Computed bulk modulus, density and elastic constant C11 of selected crystals of space group R3m

For 6 crystals of space group R3m, the bulk modulus, density and elastic constant C11 were computed with r2SCAN, using the unnamed plane-wave code. The results are given in the table. Unlike the other columns, the mean atomic mass follows from the chemical formula and needs no calculation.

| crystal | mean atomic mass (u) | bulk modulus (GPa) | density (g/cm³) | C11 (GPa) |
|---|---|---|---|---|
| Ga2In5As7 | 88 | 60 | 5.47 | 106 |
| Ga2In5Sb7 | 112 | 45 | 5.55 | 80 |
| BaSrTi2O6 | 42 | 130 | 5.54 | 283 |
| SrTiO3 | 37 | 153 | 5.09 | 310 |
| BaTiO3 | 47 | 115 | 5.95 | 261 |
| Ga2In5N7 | 58 | 150 | 6.69 | 248 |

Ranking the crystals by elastic constant C11 gives the same sequence as ranking them by mean atomic mass, only reversed, with no exceptions. The elastic constant C11 is highest for SrTiO3 (310 GPa) and lowest for Ga2In5Sb7 (80 GPa).